Calculations with HSE03 in VASP 6.6.1 provide the band gaps of the 13 crystals that contain arsenic compiled below. Geometries were taken from a prior relaxation with r2SCAN. The mean atomic mass is not a result of the calculations but follows directly from the chemical formula.

| crystal | mean atomic mass (u) | band gap (eV) |
|---|---|---|
| Cd6Sb3As (R-3m) | 111 | 0.00 |
| Cd4As2Se (P-6m2) | 97 | 0.00 |
| Ga2Sb3AsN4 (Imm2) | 64 | 0.00 |
| PtAs2 (Pa-3) | 115 | 0.47 |
| Ca4As2Se (P-6m2) | 56 | 0.50 |
| Al2In3As5 (R3m) | 77 | 0.85 |
| Al2Ga2SbAs3 (Pmm2) | 67 | 1.03 |
| GaAs (zinc blende) | 72 | 1.21 |
| AlIn2AsP2 (P3m1) | 66 | 1.25 |
| Al4SbAs3 (Pmm2) | 57 | 1.35 |
| Al3InAs4 (Amm2) | 62 | 1.70 |
| Al7As6P (R3m) | 48 | 1.90 |
| Al5As4P (Imm2) | 47 | 1.93 |

For the 7 crystals that contain aluminium, the band gap averages 1.43 eV. The other crystals average 0.36 eV. Across the table, band gap and mean atomic mass tend to run in opposite directions: crystals with a larger band gap mostly have a lower mean atomic mass. Al2In3As5 and Ga2Sb3AsN4 run counter to this trend. The band gap is 0.85 eV for Al2In3As5 and 0.00 eV for Ga2Sb3AsN4, whereas the mean atomic mass is 77 u and 64 u, so that the mean atomic mass of Al2In3As5 is higher despite its larger band gap.